**Energy above the bulk and layer spacing across sheets that contain oxygen**

Below are PET-MAD-S 1.6+D3(BJ) values of energy above the bulk and layer spacing for 8 sheets that contain oxygen, obtained with UPET 0.3.1.

```
crystal       form  energy above the bulk (J/m²)  layer spacing (Å)
CaCl2O4   2 layers                          0.40             6.1742
GaInO2    2 layers                          0.62             6.4818
MgCdH4O4  2 layers                          0.59             4.6333
SnO2      2 layers                          0.35             4.4694
Bi2S2O    2 layers                          0.59            13.8873
ZrP2H2O6  2 layers                          0.30             5.4339
SnO       3 layers                          0.35             5.7813
MgH2O2    2 layers                          0.62             4.6319
```

The layer spacing is largest for Bi2S2O, at 13.8873 Å, and smallest for SnO2, at 4.4694 Å. Across the table, the energy above the bulk gives little indication of the layer spacing.